**Crystals of four elements: longitudinal speed of sound, bulk modulus, Poisson's ratio and minimum optical phonon frequency**

The table lists longitudinal speed of sound, bulk modulus, Poisson's ratio and minimum optical phonon frequency for 14 crystals of four elements. We compute every value with SevenNet-0, running SevenNet 0.13.0.

```
crystal      structure  longitudinal speed of sound (km/s)  bulk modulus (GPa)  Poisson's ratio  min. optical phonon at Γ (cm⁻¹)
Mg2Zn3Cd2O7        R3m                                 5.5               110.3             0.37                             31.5
CdSn2Te2Se        P3m1                                 3.1                43.1             0.35                             20.6
CaMgAsBr          Pmm2                                 4.0                30.7             0.35                             44.0
Zr4HfC2O3         R-3m                                 5.6               198.3             0.40                             34.8
Sr2NbSnO6       P4/mmm                                 6.4               140.3             0.29                             36.7
ZrHfGe2O8        I-4m2                                 6.9               192.8             0.32                            110.2
Sr2WTeO8           I-4                                 4.2                61.9             0.32                             70.1
In2CuAg4Pd        Pmm2                                 3.5                95.6             0.42                             43.4
Al4NiPtIr2          Pm                                 4.4               174.5             0.41                             68.4
KYHf2O6         P4/mmm                                 6.3               170.4             0.29                           -148.4
La2AlRuO6          R-3                                 5.8               174.4             0.39                             82.0
Ba2CoReO6        Fm-3m                                 4.4               100.8             0.36                             98.4
GaIn2BAs4           Pm                                 3.8                54.1             0.34                             40.2
Al4Co2PtRu        Cmmm                                 5.6               193.6             0.37                             75.3
```

Zr4HfC2O3 has the highest bulk modulus in the table, 198.3 GPa, and CaMgAsBr has the lowest, 30.7 GPa. If we compare any two crystals, the one with the higher bulk modulus most often has the higher longitudinal speed of sound as well. Compare Zr4HfC2O3 with Sr2NbSnO6. With 198.3 GPa against 140.3 GPa, Zr4HfC2O3 has the higher bulk modulus, yet its longitudinal speed of sound of 5.6 km/s comes out lower than the 6.4 km/s we find for Sr2NbSnO6. Now look at Al4Co2PtRu and KYHf2O6, which give another exception. The bulk modulus of Al4Co2PtRu is higher (193.6 GPa versus 170.4 GPa), but its longitudinal speed of sound comes out lower than that of KYHf2O6 (5.6 km/s versus 6.3 km/s). We get a mean bulk modulus of 187.2 GPa for the 3 crystals that contain hafnium and 107.2 GPa for all the others. When a phonon frequency in the table shows up negative, read it as imaginary. An imaginary frequency means the crystal does not stay stable in this form.